Calculated values of effective hole mass, density, volume per atom and minimum direct gap are given for 9 crystals that contain caesium. The calculations used HSE06 in VASP 6.6.1.

| crystal | structure | hole mass (mₑ) | density (g/cm³) | volume per atom (Å³) | minimum direct gap (eV) |
|---|---|---|---|---|---|
| CsNa2P | Heusler | 0.339 | 3.21 | 27.15 | 1.60 |
| CsMg4As2P | P4/mmm | 0.945 | 3.24 | 26.32 | 2.02 |
| CsNa2As | Heusler | 0.265 | 3.66 | 28.79 | 1.19 |
| CsNa2Sb | Heusler | 0.252 | 3.80 | 32.83 | 1.33 |
| Cs2AgBiCl6 | Fm-3m | 0.456 | 4.09 | 32.30 | 3.93 |
| CsRbPb2Br6 | P4/mmm | 0.172 | 4.38 | 42.15 | 2.30 |
| CsNa2Bi | Heusler | 0.135 | 4.70 | 34.25 | 0.55 |
| CsZnSb | P-6m2 | 0.153 | 4.79 | 36.96 | 1.15 |
| Cs2Sn2O3 | R-3m | 0.272 | 4.91 | 26.61 | 1.71 |

Where the effective hole mass is larger, the minimum direct gap is mostly larger too. CsNa2P and CsRbPb2Br6 run against this: CsNa2P has the larger effective hole mass (0.339 mₑ against 0.172 mₑ), yet its minimum direct gap is smaller, 1.60 eV against 2.30 eV.